# Calculated maximum shift of a host atom and outward shift of the neighbours for point defects in crystals that contain molybdenum

Here we compare 6 point defects in crystals that contain molybdenum. We calculate their maximum shift of a host atom and outward shift of the neighbours with PET-MAD-S 1.6, using UPET 0.3.1.

| crystal | crystal structure | defect | max. shift of a host atom (Å) | mean outward shift of neighbours (Å) |
|---|---|---|---|---|
| MoSi3C4 | P3m1 | Si vacancy (site 3 of 3), cell of 31 atoms | 0.226 | 0.20 |
| MoS3 | Imma | Mo vacancy, cell of 31 atoms | 0.307 | 0.10 |
| NbMoN2 | P3m1 | Mo vacancy (site 1 of 2), cell of 31 atoms | 0.159 | 0.08 |
| TiMoN | P31m | N vacancy (site 1 of 2), cell of 26 atoms | 0.043 | 0.02 |
| TiMoC | P3m1 | Ti-on-Mo antisite, cell of 27 atoms | 0.025 | 0.01 |
| NbPd2MoSi2 | Pmn2_1 | Si-on-Nb antisite, cell of 24 atoms | 0.153 | -0.02 |

The Si vacancy in MoSi3C4 has the largest outward shift of the neighbours in the table, 0.20 Å, and the Si-on-Nb antisite in NbPd2MoSi2 has the smallest outward shift of the neighbours, -0.02 Å. Where the outward shift of the neighbours is larger, the maximum shift of a host atom tends to be larger too. Compare the Si vacancy in MoSi3C4 and the Mo vacancy in MoS3. The outward shift of the neighbours of the Si vacancy in MoSi3C4 is larger, 0.20 Å against 0.10 Å, but its maximum shift of a host atom is smaller: 0.226 Å against 0.307 Å.